## Table of change in volume per atom, substitution energy, gap between filled and empty levels and distance to the site's neighbours for bromine-doped crystals

Using PBEsol as implemented in Quantum ESPRESSO, the change in volume per atom, substitution energy, gap between filled and empty levels and distance to the site's neighbours were computed for 9 bromine-doped crystals. The table summarizes these values.

| crystal | crystal structure | defect | change in volume (%) | substitution energy (eV) | gap between filled and empty levels (eV) | mean distance to neighbours (Å) |
|---|---|---|---|---|---|---|
| KI | CsCl type | Br-doped, cell of 32 atoms | -1.1 | -0.35 | 3.307 | 3.582 |
| Zn3Hg3Se2S4 | P3m1 | Br-doped, cell of 36 atoms | 1.2 | -0.03 | 0.000 | 2.919 |
| TlCl | Cmcm | Br-doped, cell of 24 atoms | 1.0 | 0.17 | 2.099 | 3.202 |
| RbK2Cl3 | I4/mmm | Br-doped, cell of 30 atoms | 1.2 | 0.34 | 4.853 | 3.255 |
| Cs2TiCl6 | Fm-3m | Br-doped, cell of 36 atoms | 0.7 | 0.37 | 2.047 | 2.520 |
| SrCl2 | Pnnm | Br-doped, cell of 24 atoms | 1.3 | 0.41 | 5.055 | 3.001 |
| Cd2SeS | R3m | Br-doped, +0.5% biaxial strain in the (0001) plane, cell of 28 atoms | 1.7 | 0.52 | 0.000 | 2.866 |
| Zn6SeS5 | P3m1 | Br-doped, cell of 48 atoms | 1.7 | 1.87 | 0.000 | 2.630 |
| SrLaAlO4 | I4mm | Br-doped, cell of 35 atoms | 4.1 | 5.10 | 0.000 | 2.541 |

If the table is divided into the 3 crystals that contain sulfur and the others, the mean gap between filled and empty levels of the two groups is 0.000 eV and 2.893 eV respectively. Crystals with a larger gap between filled and empty levels tend to have a larger distance to the site's neighbours as well, although the relation is not strict. The comparison of Br-doped Cs2TiCl6 with Br-doped Zn3Hg3Se2S4 runs against this pattern. Although Br-doped Cs2TiCl6 has a larger gap between filled and empty levels (2.047 eV versus 0.000 eV), its distance to the site's neighbours of 2.520 Å is smaller than that of Br-doped Zn3Hg3Se2S4 (2.919 Å).

Each defect is taken to be neutral, and its energy is computed for atoms exchanged with the pure elements.